# Computed minimum direct gap, volume per atom and formation energy for crystals of three elements

Below are 11 crystals of three elements. Their minimum direct gap, volume per atom and formation energy were calculated with AM05. The program was SIESTA.

```
crystal   structure  minimum direct gap (eV)  volume per atom (Å³)  formation energy (eV/atom)
KInTe2       I4/mcm                    1.141                34.944                       -0.74
Zn3Sn2O5       Imm2                    2.110                15.296                       -1.31
KIO3         P2_1/m                    2.784                19.829                       -0.81
Li2ClF       P4/mmm                    6.593                13.177                       -2.29
HfGeO4        P-4m2                    0.909                10.541                       -2.37
FeTeS        Pmn2_1                    0.327                16.820                       -0.27
Ga3In5S8         C2                    0.976                23.833                       -0.46
GaB3P4        P-43m                    0.313                13.721                       -0.24
PbTiO3          R3m                    2.273                12.380                       -2.39
ZnIn2Te4        I-4                    0.939                33.163                       -0.32
Zn4CdO5       I-4m2                    0.500                12.649                       -1.36
```

Crystals with a higher formation energy mostly have a larger volume per atom as well. The tendency does not hold for GaB3P4 and KInTe2. The formation energy of GaB3P4 is -0.24 eV/atom, that of KInTe2 is -0.74 eV/atom. The volume per atom of GaB3P4 is 13.721 Å³, that of KInTe2 is 34.944 Å³, so it is smaller for GaB3P4. The mean formation energy is -0.44 eV/atom for the 3 crystals that contain tellurium. It is -1.40 eV/atom for the others. GaB3P4 has the highest formation energy, with -0.24 eV/atom. PbTiO3 has the lowest, with -2.39 eV/atom.